Here we have 9 crystals that contain iridium, and for each one the table lists the mean nearest-neighbour distance and net spin moment per atom, all calculated with PBE in SIESTA 5.4.2.

| crystal | mean nearest-neighbour distance (Å) | net moment per atom (μB) |
|---|---|---|
| CrIrO4 (Cmmm) | 1.928 | 0.00 |
| Sr2NiIrO6 (I4/m) | 2.093 | 0.48 |
| Na4IrO4 (I4/m) | 2.103 | 0.32 |
| Sr2IrSnO6 (P4/mmm) | 2.185 | 0.07 |
| Ta2AlCo8Ir (Cm) | 2.537 | 0.57 |
| Ni2CuIr3 (P3m1) | 2.582 | 0.29 |
| TiCoNiIr (Pmmm) | 2.612 | 0.28 |
| TaCoNiIr (Pmmm) | 2.632 | 0.14 |
| FeIr (R-3m) | 2.635 | 0.00 |

As for net spin moment per atom and mean nearest-neighbour distance, I can't see a clear link between them in these numbers.